### Calculated formation energy, volume per atom and minimum direct gap of crystals of three elements

The formation energy, volume per atom and minimum direct gap reported here for 19 crystals of three elements are calculated values. They were obtained with VASP, using PBE. Mean atomic masses were obtained from the chemical formulas rather than from the calculations.

| crystal | structure | formation energy (eV/atom) | volume per atom (Å³) | minimum direct gap (eV) | mean atomic mass (u) |
|---|---|---|---|---|---|
| BPO4 | I-4 | -2.317 | 11.02 | 7.383 | 17.6 |
| Li3BrCl2 | P-6m2 | -1.712 | 18.69 | 4.643 | 28.6 |
| K4I3Cl | Pm-3m | -1.658 | 43.50 | 4.028 | 71.6 |
| MgTiO3 | Pnma | -2.901 | 10.09 | 2.406 | 24.0 |
| CsAu3O2 | P-3m1 | -0.455 | 28.93 | 1.998 | 126.0 |
| PIF4 | P4/nmm | -1.833 | 22.36 | 1.829 | 39.0 |
| SnSiO4 | P2_1/c | -2.033 | 10.14 | 1.826 | 35.1 |
| MgSn5O6 | Cm | -1.452 | 18.77 | 1.675 | 59.5 |
| TiSnO3 | cubic perovskite | -2.208 | 12.30 | 1.129 | 42.9 |
| AlAgSe2 | I-42d | -0.623 | 25.27 | 1.106 | 73.2 |
| ZnHg2Te3 | C2 | -0.176 | 31.78 | 0.863 | 141.6 |
| HfSnO4 | P4/mmm | -2.404 | 11.15 | 0.802 | 60.2 |
| TaIrO4 | P2_1/c | -1.708 | 10.52 | 0.776 | 72.9 |
| Ga2AsP | Pmn2_1 | -0.367 | 22.23 | 0.764 | 61.3 |
| Zn3SnO4 | P3m1 | -1.270 | 13.92 | 0.643 | 47.4 |
| Cd3Te2S | I-4m2 | -0.485 | 32.59 | 0.476 | 104.1 |
| Cu2BrCl | P3m1 | -0.357 | 21.70 | 0.451 | 60.6 |
| Li2AgSb | Cmcm | -0.424 | 20.71 | 0.205 | 60.9 |
| Cd6HgTe7 | R3m | -0.416 | 36.34 | 0.203 | 126.3 |

In general, a larger volume per atom is accompanied by a higher mean atomic mass. An exception to this trend is PIF4: its volume per atom is larger than that of TaIrO4 (22.36 Å³ vs 10.52 Å³), yet its mean atomic mass is lower (39.0 u vs 72.9 u). The mean volume per atom amounts to 33.57 Å³ for the 3 crystals that contain tellurium and to 18.83 Å³ for all other crystals in the table. The volume per atom ranges from 10.09 Å³ for MgTiO3 to 43.50 Å³ for K4I3Cl.